Table of surface energy and band gap for films that contain thallium

Here is what I got for 12 films that contain thallium. The table lists their surface energy and band gap, all calculated with PBEsol in Quantum ESPRESSO 7.5.

| crystal | crystal structure | film | surface energy (J/m²) | band gap (eV) |
|---|---|---|---|---|
| YMgTl(10-10) | P-62m | 19.4 Å | 1.280 | 0.00 |
| TlMo3Te3(0001) | P6_3/m | 4.6 Å | 0.937 | 0.00 |
| BaTl2(10-11) | P6_3/mmc | 8.0 Å | 0.659 | 0.00 |
| TlFeNiS2(100) | I-4m2 | 3.7 Å | 0.610 | 0.00 |
| TlBiS2(11-20) | R-3m | 6.1 Å | 0.607 | 0.00 |
| TlNi2S2(101) | I4/mmm | 7.1 Å | 0.489 | 0.00 |
| InTlS2(11-20) | P6_3/mmc | 5.7 Å | 0.461 | 1.04 |
| BaMg2Tl(110) | Heusler | 5.4 Å | 0.432 | 0.00 |
| TlCuSe2(110) | I-42d | 8.3 Å | 0.353 | 0.18 |
| GaTlSe2(100) | I4/mcm | 4.0 Å | 0.246 | 0.94 |
| TiTl2F6(11-20) | P-3m1 | 11.8 Å | 0.170 | 3.76 |
| TlBiCl4(010) | Cmmm | 15.2 Å | 0.033 | 1.68 |

Of all the entries, YMgTl(10-10) comes out with the highest surface energy (1.280 J/m²), while the lowest surface energy belongs to TlBiCl4(010) (0.033 J/m²). In general, the surface energy goes down as the band gap goes up. Where the band gap is larger, the surface energy tends to be lower. It doesn't hold for every pair. For InTlS2(11-20) I get a band gap of 1.04 eV and a surface energy of 0.461 J/m², for TlCuSe2(110) a band gap of 0.18 eV and a surface energy of 0.353 J/m², so InTlS2(11-20) has the larger band gap but its surface energy is higher.